Set: 11 crystals that contain rhodium. Quantities: densities of states near the Fermi level. Source: SCAN calculations in VASP. The input structures had been relaxed with PBEsol first. Mean atomic mass comes from the formula, not from the calculations.

| crystal | structure | mean atomic mass (u) | DOS within 0.2 eV of the Fermi level (states/eV per atom) |
|---|---|---|---|
| Li2GaRh | F-43m | 46.6 | 0.3 |
| RhS2 | Pnnm | 55.7 | 0.7 |
| AlNiCuRh | P4mm | 63.0 | 0.7 |
| Al3PtRhIr | P4mm | 95.2 | 0.2 |
| RhMo7 | Amm2 | 96.8 | 0.9 |
| RhRu7 | Amm2 | 101.3 | 0.8 |
| RhRu | C2/m | 102.0 | 1.1 |
| Rh3Pb2S2 | R-3m | 112.5 | 0.5 |
| La2CuRhSb4 | P-4m2 | 116.4 | 0.6 |
| Cd4AuRh | I422 | 124.9 | 0.2 |
| AuRhBi4 | I422 | 189.3 | 0.5 |

Plotted against the density of states near the Fermi level, the mean atomic mass shows no clear pattern.